For 9 films that contain tungsten, the work function and density of states near the Fermi level below were calculated with optB86b-vdW in VASP. A separate method, PBE, was used to relax the structures first.

| crystal | crystal structure | film | work function (eV) | DOS within 0.2 eV of the Fermi level (states/eV per atom) |
|---|---|---|---|---|
| AlWN2(11-20) | P3m1 | 9.0 Å | 3.89 | 0.272 |
| TaW2Si6(001) | Fmmm | 20.7 Å | 4.59 | 0.386 |
| WGe2(100) | I4/mmm | 8.4 Å | 4.85 | 0.536 |
| WSiGe(100) | I4mm | 8.2 Å | 5.01 | 0.560 |
| VWSi4(100) | C2/m | 15.7 Å | 4.47 | 0.578 |
| TaW2(001) | Fmmm | 13.6 Å | 5.01 | 0.630 |
| IrW(001) | Pmma | 9.7 Å | 5.33 | 0.854 |
| WPb2(0001) | P6_222 | 12.7 Å | 4.31 | 0.864 |
| Ta2W(001) | – | 10 Å, W at the surface | 4.28 | 1.447 |

No clear link between work function and density of states near the Fermi level appears in these data.